Calculated values: formation energy, density and mean nearest-neighbour distance of crystals of space group Pm-3m

Calculations with PET-OMat-S, performed in UPET, provide the formation energy, density and mean nearest-neighbour distance of the 8 crystals of space group Pm-3m shown below.

| crystal | formation energy (eV/atom) | density (g/cm³) | mean nearest-neighbour distance (Å) |
|---|---|---|---|
| Mg3PCl3 | −1.49 | 2.426 | 2.620 |
| Hf3InN4 | −1.17 | 12.136 | 2.295 |
| Mn3AlN | −0.41 | 6.359 | 2.043 |
| Ge4SeS3 | −0.19 | 4.633 | 2.753 |
| ZnCo3N | −0.13 | 8.105 | 2.027 |
| LiCo3C | 0.04 | 6.327 | 2.013 |
| Ni3NCl3 | 0.06 | 5.089 | 2.295 |
| Al3InSb4 | 0.10 | 5.621 | 2.932 |

At 0.10 eV/atom, Al3InSb4 has the highest formation energy in the table, and Mg3PCl3, at −1.49 eV/atom, has the lowest. A trend linking the formation energy to the mean nearest-neighbour distance cannot be discerned among these values.